We calculated the mean nearest-neighbour distance, elastic constant C12 and shear modulus of 18 crystals with the cubic perovskite structure that contain oxygen with PBE, using VASP, and list them in the table.

```
crystal,mean nearest-neighbour distance (Å),C12 (GPa),shear modulus (GPa)
GeSiO3,1.9545,172.4,127.9
SnSiO3,2.0094,166.7,116.6
HgReO3,2.1445,158.9,69.1
CaSiO3,1.9538,152.1,149.6
AlBiO3,2.0506,128.1,115.5
TaHgO3,2.1881,119.4,67.6
YAlO3,2.0103,117.8,137.7
ScAlO3,1.9736,111.2,130.5
TaCdO3,2.1811,109.5,59.1
CaMoO3,2.1422,105.3,62.8
MgTiO3,2.0767,104.3,86.1
MgTaO3,2.1655,101.2,39.9
CaTiO3,2.1038,97.0,103.8
HfPbO3,2.2483,89.0,87.5
SnPbO3,2.2340,88.4,79.7
HfSnO3,2.2387,88.3,82.5
CaTaO3,2.1795,85.8,58.9
BaPbO3,2.3607,47.5,59.8
```

Crystals with a larger mean nearest-neighbour distance tend to have a lower elastic constant C12. One exception is TaHgO3, which has a larger mean nearest-neighbour distance than CaTiO3 (2.1881 Å against 2.1038 Å) but a higher elastic constant C12 (119.4 GPa against 97.0 GPa). The comparison of HgReO3 and ScAlO3 gives one more exception, because HgReO3 has the larger mean nearest-neighbour distance (2.1445 Å against 1.9736 Å) and still an elastic constant C12 that is higher, namely 158.9 GPa for HgReO3 compared with 111.2 GPa for ScAlO3.